Below are the defect formation energy and maximum shift of a host atom for 6 boron interstitials. I obtained every value from r2SCAN+rVV10 calculations run in the unnamed plane-wave code.

```
crystal  crystal structure                            defect  defect formation energy (eV)  max. shift of a host atom (Å)
Ti3O                 P-31c  B interstitial, cell of 49 atoms                        -0.696                          0.024
ThNi2          cubic Laves  B interstitial, cell of 25 atoms                         0.334                          0.386
TaS2                   R3m  B interstitial, cell of 25 atoms                         0.904                          0.197
Mg3BN3              P4/mmm  B interstitial, cell of 57 atoms                         1.996                          0.721
W3Mo2N5                 Cm  B interstitial, cell of 31 atoms                         2.682                          0.793
BN             zinc blende  B interstitial, cell of 33 atoms                        11.996                          0.690
```

I find the largest maximum shift of a host atom for the B interstitial in W3Mo2N5, at 0.793 Å, and the smallest maximum shift of a host atom for the B interstitial in Ti3O, at 0.024 Å. I see a general tendency for a larger maximum shift of a host atom to go with a higher defect formation energy. I note an exception in the B interstitial in ThNi2 compared with the B interstitial in TaS2: its maximum shift of a host atom is larger (0.386 Å versus 0.197 Å), while its defect formation energy is lower (0.334 eV versus 0.904 eV). I split the table: the mean maximum shift of a host atom is 0.735 Å for the 3 crystals that contain nitrogen and 0.202 Å for the remaining ones. All defects I consider are neutral. Their energies refer to atoms exchanged with the pure elements.